### Calculated substitution energy and distance to the site's neighbours of tin-doped crystals

Each of the 9 tin-doped crystals in the table was calculated with r2SCAN in the unnamed code, and the columns give the resulting substitution energy and distance to the site's neighbours.

| crystal | crystal structure | defect | substitution energy (eV) | mean distance to neighbours (Å) |
|---|---|---|---|---|
| Nb2AlC | P6_3/mmc | Sn-doped, cell of 32 atoms | 0.410 | 3.015 |
| Zr5Si3 | P6_3/mcm | Sn-doped, cell of 32 atoms | 0.936 | 3.006 |
| Ti2CuSb3 | P-4m2 | Sn-doped, cell of 24 atoms | 0.684 | 2.909 |
| AlRu | CsCl type | Sn-doped, cell of 32 atoms | 1.177 | 2.770 |
| NiSb | NiAs type | Sn-doped, cell of 32 atoms | -0.088 | 2.629 |
| Cu3SbSe4 | I-42m | Sn-doped, cell of 32 atoms | -0.978 | 2.579 |
| Si9Ge5 | R3m | Sn-doped, cell of 42 atoms | 0.574 | 2.550 |
| PtN2 | Pa-3 | Sn-doped, cell of 24 atoms | 0.441 | 2.157 |
| ScInCu2O4 | P-3m1 | Sn-doped, −1% biaxial strain in the (0001) plane, cell of 32 atoms | 1.295 | 2.105 |

The data give no sign of a clear connection between substitution energy and distance to the site's neighbours. The highest substitution energy in the table belongs to Sn-doped ScInCu2O4 (1.295 eV), the lowest to Sn-doped Cu3SbSe4 (-0.978 eV). Averaged over the 3 crystals that contain antimony, the substitution energy is -0.127 eV, compared with 0.805 eV for the rest.

Neutral defects are assumed throughout, and atoms are exchanged with the pure elements in computing their energies.